Calculated mean nearest-neighbour distance, band gap and formation energy for crystals of space group I4_1/amd that contain oxygen

Using VASP 6.6.1 with PBEsol, we obtained the mean nearest-neighbour distance, band gap and formation energy of 7 crystals of space group I4_1/amd that contain oxygen, listed in the table below.

| crystal | mean nearest-neighbour distance (Å) | band gap (eV) | formation energy (eV/atom) |
|---|---|---|---|
| ZnHgO2 | 2.10 | 0.0 | -0.7435 |
| ZnCdO2 | 2.10 | 0.0 | -1.1851 |
| SrO2 | 2.11 | 0.0 | -1.2187 |
| Fe2PO5 | 1.73 | 0.0 | -1.7289 |
| ZrPbO4 | 2.07 | 1.0 | -2.0181 |
| ZrSnO4 | 1.97 | 2.5 | -2.4211 |
| HfGeO4 | 1.81 | 4.2 | -2.7186 |

Of all entries, ZnHgO2 has the highest formation energy, -0.7435 eV/atom, and HfGeO4 the lowest, -2.7186 eV/atom. Crystals with a higher formation energy mostly have a smaller band gap.